**Point defects in crystals that contain germanium: computed defect formation energy and maximum gap near the Fermi level**

Using SIESTA with LDA, the defect formation energy and maximum gap near the Fermi level were calculated for 9 point defects in crystals that contain germanium, and the table below gives the values.

| crystal | crystal structure | defect | defect formation energy (eV) | max. gap near the Fermi level (eV) |
|---|---|---|---|---|
| Si3GeO8 | C2 | O vacancy (site 2 of 4), cell of 23 atoms | 4.29 | 5.170 |
| SiGeO4 | Cmmm | Si-on-Ge antisite, −2.25% biaxial strain in the (001) plane, cell of 24 atoms | -3.68 | 3.192 |
| Si2GeN4 | Pm | N vacancy (site 4 of 8), cell of 27 atoms | 6.26 | 1.446 |
| Zn4SiGeO8 | I-4 | Zn interstitial, cell of 29 atoms | 2.46 | 1.415 |
| Si5GeN8 | I-4 | N vacancy (next to 1 Ge and 2 Si), cell of 27 atoms | 4.87 | 1.339 |
| Ge2SeS | – | Ge vacancy (5-fold site), sheet, cell of 35 atoms | 1.07 | 1.030 |
| Zn3GeO4 | R3m | Zn vacancy (3-fold site), cell of 31 atoms | 1.69 | 0.791 |
| ZrGe5N8 | R-3m | N interstitial, cell of 29 atoms | 1.98 | 0.751 |
| SiGe5N8 | R-3m | N vacancy (next to 4 Ge), cell of 27 atoms | 3.39 | 0.680 |

Judging from these values, defect formation energy and maximum gap near the Fermi level are not related in any evident manner.

The defects are neutral, and their energies are for atoms exchanged with the pure elements.